# Films with (001) faces that contain oxygen: calculated ionisation energy, band gap and electron affinity

The table contains 11 films with (001) faces that contain oxygen. For each crystal it shows the ionisation energy, band gap and electron affinity, calculated with r2SCAN in VASP 6.6.1. The structures used here are not relaxed with the same method. They were relaxed earlier with PBE.

```
crystal       crystal structure                    film  ionisation energy (eV)  band gap (eV)  electron affinity (eV)
Li2HIO(001)                Pnma                   6.6 Å                   6.278          4.562                   1.716
ScAlO3(001)                Pnma                   5.0 Å                   6.276          3.697                   2.579
LaNbO4(001)              I4_1/a                   8.8 Å                   7.194          4.279                   2.915
HfTiO4(001)                P2/c                  10.2 Å                   6.339          2.608                   3.731
SiO2(001)                     –  8 Å, Si at the surface                   7.197          3.145                   4.053
Ag2CO3(001)              P2_1/m                   5.0 Å                   6.013          1.807                   4.205
TiO2(001)                     –   7 Å, O at the surface                   6.513          1.869                   4.644
Al4GeO8(001)               C2/m                   7.6 Å                   6.923          2.243                   4.679
Ge5S2O8(001)                  –   9 Å, S at the surface                   7.243          1.889                   5.354
GeO2(001)                rutile                   7.3 Å                   7.461          0.905                   6.556
SnO2(001)                  Pbcn                  10.6 Å                   7.641          0.902                   6.739
```

The electron affinity and the ionisation energy tend to rise together: a larger electron affinity usually goes with a higher ionisation energy. Ag2CO3(001) and LaNbO4(001) do not follow this tendency. Ag2CO3(001) has the larger electron affinity (4.205 eV against 2.915 eV), but its ionisation energy is lower (6.013 eV against 7.194 eV).

The tendency also fails for TiO2(001) and SiO2(001). TiO2(001) has the larger electron affinity of the two (4.644 eV and 4.053 eV), yet the ionisation energy of TiO2(001), 6.513 eV, is lower than the 7.197 eV of SiO2(001). Split the table in two groups. The 3 crystals that contain germanium have a mean ionisation energy of 7.209 eV, and all others have a mean of 6.681 eV.